Calculated lattice parameter a, density and minimum optical phonon frequency, crystals of space group I4/m that contain oxygen

Here we collect lattice parameter a, density and minimum optical phonon frequency of 7 crystals of space group I4/m that contain oxygen, each value calculated with SevenNet-l3i5 using SevenNet.

```json
[
  {"crystal": "La2AlGaO6", "a (Å)": 5.454, "density (g/cm³)": 6.73, "min. optical phonon at Γ (cm⁻¹)": -88},
  {"crystal": "Ca2ScNbO6", "a (Å)": 5.604, "density (g/cm³)": 4.09, "min. optical phonon at Γ (cm⁻¹)": -156},
  {"crystal": "Ca2ZrSnO6", "a (Å)": 5.693, "density (g/cm³)": 4.80, "min. optical phonon at Γ (cm⁻¹)": -170},
  {"crystal": "Ca2ZrHfO6", "a (Å)": 5.694, "density (g/cm³)": 5.52, "min. optical phonon at Γ (cm⁻¹)": -169},
  {"crystal": "Ca2NbBiO6", "a (Å)": 5.836, "density (g/cm³)": 5.48, "min. optical phonon at Γ (cm⁻¹)": -198},
  {"crystal": "ZrHfPb2O6", "a (Å)": 5.845, "density (g/cm³)": 9.00, "min. optical phonon at Γ (cm⁻¹)": -86},
  {"crystal": "Zr4HfO10", "a (Å)": 8.119, "density (g/cm³)": 6.90, "min. optical phonon at Γ (cm⁻¹)": 91}
]
```

The minimum optical phonon frequency and the density tend to rise together here: a higher minimum optical phonon frequency usually comes with a higher density. Ca2ScNbO6 and Ca2NbBiO6 do not fit the tendency. With the higher minimum optical phonon frequency (−156 cm⁻¹ against −198 cm⁻¹), Ca2ScNbO6 still has the lower density (4.09 g/cm³ against 5.48 g/cm³).

For the minimum optical phonon frequency, Zr4HfO10 leads the table with 91 cm⁻¹, and Ca2NbBiO6 comes last with −198 cm⁻¹. Averaged over the 4 crystals that contain calcium, the minimum optical phonon frequency is −173 cm⁻¹, against −28 cm⁻¹ for the rest.

The table lists imaginary frequencies as negative numbers. Where one appears, the structure is not stable in this form.